For 7 films that contain aluminium, band gap and electron affinity were computed with revPBE+D3(BJ), using CP2K 2026.2, and are collected below. The geometries used here come from an earlier relaxation with PBEsol.

| crystal | crystal structure | film | band gap (eV) | electron affinity (eV) |
|---|---|---|---|---|
| Al2O3(0001) | R-3c | 6.5 Å | 5.244 | 1.8 |
| La2AlGaO6(100) | I4/m | 8.1 Å | 3.323 | 2.7 |
| AlIn4Sb2P3(010) | Cm | 4.3 Å | 1.587 | 3.6 |
| GaAlP2(010) | Pmc2_1 | 6.7 Å | 1.853 | 3.6 |
| AlP(110) | zinc blende | 3.9 Å | 2.323 | 3.8 |
| Al5SbAs4(11-20) | R3m | 8.2 Å | 0.965 | 4.2 |
| AlIn2Cu3O6(100) | C2/m | 14.1 Å | 0.203 | 5.4 |

Crystals with a larger electron affinity tend to have a smaller band gap, though not in every case. An exception is AlP(110) against AlIn4Sb2P3(010). Its electron affinity is larger (3.8 eV against 3.6 eV), yet its band gap is larger (2.323 eV against 1.587 eV). Range of electron affinity: from 1.8 eV for Al2O3(0001) up to 5.4 eV for AlIn2Cu3O6(100).